**Table of density of states near the Fermi level and change in volume per atom for point defects in crystals that contain cobalt**

For 6 point defects in crystals that contain cobalt, density of states near the Fermi level and change in volume per atom were calculated with PBE using the unnamed code. The results are given below.

| crystal | crystal structure | defect | DOS within 0.4 eV of the Fermi level (states/eV per atom) | change in volume (%) |
|---|---|---|---|---|
| Fe3Co5Pt2 | P4/mmm | Ni-doped, cell of 40 atoms | 0.87 | 0.07 |
| Al2CoRu | Heusler | Zn-doped, cell of 32 atoms | 0.40 | 0.44 |
| Fe2Co3Ni3 | Pmmm | 8.33% Mn | 0.93 | 0.68 |
| Al3CoNiPt | C2/m | Au-doped, cell of 24 atoms | 0.52 | 1.02 |
| Ti2CoNiSi8 | Cmmm | Sc-doped, cell of 24 atoms | 0.38 | 1.99 |
| CoNiCu2 | Cm | 16.7% Pt | 1.00 | 2.14 |

Sorting the entries by density of states near the Fermi level does not produce any recognizable order in change in volume per atom. The largest value of change in volume per atom is found for CoNiCu2 with 16.7% Pt, the smallest for Ni-doped Fe3Co5Pt2. The two values are 2.14 % and 0.07 %.